### Table of substitution energy and density of states near the Fermi level for a set of point defects in crystals that contain selenium

The following table gives calculated values for 7 point defects in crystals that contain selenium. The substitution energy and density of states near the Fermi level were computed with LDA, and all runs were performed with VASP 6.6.1.

| crystal | crystal structure | defect | substitution energy (eV) | DOS within 0.4 eV of the Fermi level (states/eV per atom) |
|---|---|---|---|---|
| CsAg4Se3 | P4/mmm | N-doped, cell of 32 atoms | 3.5 | 0.44 |
| ZrHfAs3Se | Cmm2 | Si-doped, +3% biaxial strain in the (110) plane, cell of 24 atoms | 1.4 | 0.26 |
| LaSe | rock salt | P-doped, cell of 32 atoms | 0.6 | 0.56 |
| PdTeSe | P3m1 | P-doped, cell of 27 atoms | 0.5 | 0.39 |
| LaY3Se4 | Pm-3m | Lu-doped, cell of 32 atoms | 0.2 | 0.52 |
| Mg4P2Se | P4/mmm | Cl-doped, cell of 28 atoms | -1.3 | 0.35 |
| Cr2CuSe4 | spinel | Ti-doped, cell of 28 atoms | -2.1 | 0.40 |

The highest substitution energy in the table belongs to N-doped CsAg4Se3 (3.5 eV), the lowest to Ti-doped Cr2CuSe4 (-2.1 eV). Within this set of crystals, the substitution energy gives no reliable indication of the density of states near the Fermi level. The energies listed are for neutral defects, the atoms being exchanged with the pure elements.